# Calculated band gaps of crystals that contain iodine

The following table contains calculated values of the band gaps for 9 crystals that contain iodine. The calculations were performed in FLEUR MaX-R8.1 with PBE. The mean atomic mass is included for reference. It is determined by the formula, not by the calculations.

```
crystal          mean atomic mass (u)  band gap (eV)
ZnHgBiI (P3m1)                  150.5           0.00
CuAuHgI4 (P222)                 138.4           0.42
BaPbAsI (Pmm2)                  136.6           0.16
AgI (rock salt)                 117.4           0.71
CuPtAsI (P3m1)                  115.1           0.00
LiCuHgI4 (P222)                 111.2           0.68
CsCaIBr2 (Pmma)                  91.9           3.83
Sr2IN (R-3m)                     79.0           1.77
Li4ICl3 (Pm-3m)                  32.6           5.25
```

A tendency is apparent: where the mean atomic mass is higher, the band gap is usually smaller. The tendency is not followed by CuAuHgI4 and CuPtAsI. Here CuAuHgI4 has the higher mean atomic mass, 138.4 u compared with 115.1 u, while its band gap of 0.42 eV is larger than the value of 0.00 eV for CuPtAsI.